Values: mean nearest-neighbour distance, longitudinal speed of sound and electronic permittivity of 13 crystals that contain zinc, obtained from PBEsol calculations run in Quantum ESPRESSO.

<table>
<tr><th>crystal</th><th>mean nearest-neighbour distance (Å)</th><th>longitudinal speed of sound (km/s)</th><th>electronic relative permittivity</th></tr>
<tr><td>ZnBeS2 (P3m1)</td><td>2.15</td><td>6.48</td><td>5.705</td></tr>
<tr><td>MgZnO2 (Cm)</td><td>1.97</td><td>6.64</td><td>3.761</td></tr>
<tr><td>MgZnO2 (P3m1)</td><td>1.97</td><td>6.65</td><td>3.814</td></tr>
<tr><td>MgZn2SeS2 (P3m1)</td><td>2.35</td><td>5.05</td><td>5.763</td></tr>
<tr><td>ZnAlInSe4 (I-4)</td><td>2.44</td><td>3.69</td><td>7.551</td></tr>
<tr><td>MgZnS2 (P-4m2)</td><td>2.36</td><td>5.70</td><td>5.050</td></tr>
<tr><td>ZnBeTe2 (P3m1)</td><td>2.49</td><td>4.17</td><td>8.148</td></tr>
<tr><td>MgZnSeS (P3m1)</td><td>2.42</td><td>4.87</td><td>5.560</td></tr>
<tr><td>MgZnSe2 (P3m1)</td><td>2.47</td><td>4.35</td><td>6.026</td></tr>
<tr><td>Zn2BeSeS2 (P3m1)</td><td>2.23</td><td>5.47</td><td>6.240</td></tr>
<tr><td>TiZnO3 (R-3)</td><td>1.90</td><td>7.17</td><td>5.874</td></tr>
<tr><td>KZnF3 (cubic perovskite)</td><td>2.19</td><td>5.69</td><td>2.411</td></tr>
<tr><td>Zn2CdBr4F2 (I4/mmm)</td><td>2.32</td><td>3.58</td><td>3.767</td></tr>
</table>

The highest longitudinal speed of sound belongs to TiZnO3 (7.17 km/s), the lowest to Zn2CdBr4F2 (3.58 km/s). In most pairs of crystals, the one with the higher longitudinal speed of sound has the smaller mean nearest-neighbour distance. The trend fails for MgZnSeS against Zn2CdBr4F2. With the higher longitudinal speed of sound (4.87 km/s against 3.58 km/s), MgZnSeS has the larger mean nearest-neighbour distance (2.42 Å against 2.32 Å). MgZnS2 is another exception: its longitudinal speed of sound is higher than that of Zn2BeSeS2 (5.70 km/s against 5.47 km/s), yet its mean nearest-neighbour distance of 2.36 Å is larger than the 2.23 Å of Zn2BeSeS2. The 3 crystals that contain oxygen have a mean longitudinal speed of sound of 6.82 km/s, the others one of 4.91 km/s.